**Results for crystals that contain iridium: maximum atomic spin moments**

Calculations were carried out with VASP at the revTPSS level for 11 crystals that contain iridium. The maximum atomic spin moments obtained are listed below. Prior to these calculations, the structures were relaxed with PBEsol. The mean atomic mass was determined from the formula of each crystal, not from the calculations.

| crystal | max. spin moment of an atom (μB) | mean atomic mass (u) |
|---|---|---|
| AlCoIr2 (P3m1) | 1.209 | 117.6 |
| Co3Ir (P-6m2) | 1.719 | 92.3 |
| FeCo12Ir (R-3) | 2.624 | 68.2 |
| Al5CoNi2CuIr (Pm) | 0.404 | 56.7 |
| Al5CoCuPt2Ir (Pm) | 0.628 | 84.0 |
| Co2RhIr (P3m1) | 1.761 | 103.2 |
| Ag2PtIr (P4/mmm) | 0.617 | 150.8 |
| Co6Ir (R-3) | 1.677 | 78.0 |
| MnInNiIr (F-43m) | 3.597 | 105.2 |
| NiAgIr6 (P-6m2) | 0.776 | 165.0 |
| Co2RhIr (R-3m) | 1.709 | 103.2 |

The extremes of the maximum atomic spin moment are given by MnInNiIr with 3.597 μB at the upper end and by Al5CoNi2CuIr with 0.404 μB at the lower end. No systematic dependence of the mean atomic mass on the maximum atomic spin moment can be discerned from these data. Although Al5CoCuPt2Ir and Ag2PtIr have almost equal maximum atomic spin moments (0.628 μB and 0.617 μB), a clear difference in the mean atomic mass is found, with 84.0 u against 150.8 u.

Whether all of these crystals can be made is not shown by calculations of this kind, and some of them exist only on paper.